# Calculated values of change in volume per atom and density of states near the Fermi level for arsenic-doped crystals

We calculated the change in volume per atom and density of states near the Fermi level of 14 arsenic-doped crystals with PBEsol in VASP. The table reports the results.

| crystal | crystal structure | defect | change in volume (%) | DOS within 0.4 eV of the Fermi level (states/eV per atom) |
|---|---|---|---|---|
| In2CO | P-6m2 | As-doped, cell of 32 atoms | 4.4 | 0.1 |
| LiAlGe | half-Heusler | As-doped, cell of 48 atoms | -0.2 | 0.1 |
| W2MoSi6 | Fmmm | As-doped, cell of 27 atoms | 0.9 | 0.2 |
| W3Si5Ge | Cm | As-doped, cell of 27 atoms | 0.9 | 0.2 |
| RuSi | CsCl type | As-doped, cell of 32 atoms | 0.8 | 0.2 |
| Si7Ge | R3 | As-doped, −1.5% biaxial strain in the (0001) plane, cell of 32 atoms | 0.2 | 0.2 |
| Si4Ge2SnC3 | P3m1 | As-doped, cell of 30 atoms | 5.1 | 0.2 |
| CaSi2 | R-3m | As-doped, cell of 24 atoms | 0.6 | 0.2 |
| HfSi2 | Cmcm | As-doped, cell of 30 atoms | 0.7 | 0.3 |
| In4CN3 | Pm-3m | As-doped, cell of 32 atoms | 4.2 | 0.3 |
| Hf2Ge | I4/mcm | As-doped, cell of 24 atoms | -0.2 | 0.4 |
| TaNbN | P31m | As-doped, cell of 27 atoms | 4.7 | 0.4 |
| CoPtO2 | R-3m | As-doped, cell of 28 atoms | 3.1 | 0.5 |
| HfCo2Si2 | I4/mmm | As-doped, cell of 25 atoms | 0.7 | 0.6 |

A mean change in volume per atom of 4.6 % holds for the 3 crystals that contain carbon. The rest have a mean of 1.1 %. In these data, the density of states near the Fermi level and the change in volume per atom appear unrelated.